Calculated substitution energy and maximum gap near the Fermi level for point defects in crystals that contain nitrogen

The table lists 10 point defects in crystals that contain nitrogen with their substitution energy and maximum gap near the Fermi level. I calculated all values with r2SCAN+rVV10 in the unnamed plane-wave code.

```
crystal   crystal structure                      defect  substitution energy (eV)  max. gap near the Fermi level (eV)
GaN             zinc blende   B-doped, cell of 32 atoms                     0.355                                2.34
Ta3N5                  Cmcm  Zr-doped, cell of 48 atoms                     0.578                                1.65
AgBC4N4               P-43m  Ga-doped, cell of 40 atoms                     1.194                                4.42
ZnCN2                 I-42d  As-doped, cell of 32 atoms                     2.425                                3.00
Ag3SeNO3                R3c   I-doped, cell of 32 atoms                     2.565                                0.96
MnCN2                  R-3m  As-doped, cell of 32 atoms                     3.545                                1.36
Si5GeN8                  Pm   C-doped, cell of 42 atoms                     3.549                                2.93
BN                    P-6m2   C-doped, cell of 48 atoms                     4.389                                3.09
Ge3N4                P6_3/m  Cu-doped, cell of 42 atoms                     4.939                                1.82
Si3N4                P6_3/m   S-doped, cell of 42 atoms                     6.102                                3.60
```

The highest substitution energy in the table belongs to S-doped Si3N4, at 6.102 eV, and the lowest to B-doped GaN, at 0.355 eV. Across this table, knowing the substitution energy says little about the maximum gap near the Fermi level. For As-doped MnCN2 and C-doped Si5GeN8, a near match in substitution energy (3.545 eV, 3.549 eV) comes with a clear gap in maximum gap near the Fermi level (1.36 eV, 2.93 eV).

Neutral defects only. The energies assume atoms are exchanged with the pure elements.